This table covers 11 single layers. For each of them it gives the minimum direct gap and mean nearest-neighbour distance. The values come from PBEsol calculations run in VASP 6.6.1.

| crystal | minimum direct gap (eV) | mean nearest-neighbour distance (Å) |
|---|---|---|
| LiClO4 | 6.553 | 1.548 |
| ZnO | 2.980 | 1.994 |
| ScInS3 | 2.538 | 2.531 |
| Mg3CdO4 | 2.519 | 1.992 |
| PtSn2Se2S4 | 1.705 | 2.476 |
| MgBi2Se4 | 1.459 | 2.764 |
| In4TeSe2S | 1.289 | 2.624 |
| YAsTeSe2 | 1.222 | 2.774 |
| YSb3Te6 | 1.127 | 2.966 |
| HfBr2 | 0.823 | 2.719 |
| GaIn2As3Te3Se6 | 0.694 | 2.680 |

The largest mean nearest-neighbour distance in the table belongs to YSb3Te6, with 2.966 Å. The smallest belongs to LiClO4, with 1.548 Å. The table shows a tendency. A larger mean nearest-neighbour distance usually comes with a smaller minimum direct gap. YAsTeSe2 and GaIn2As3Te3Se6 go against this tendency. YAsTeSe2 has the larger mean nearest-neighbour distance, 2.774 Å against 2.680 Å. Yet its minimum direct gap is larger, 1.222 eV against 0.694 eV.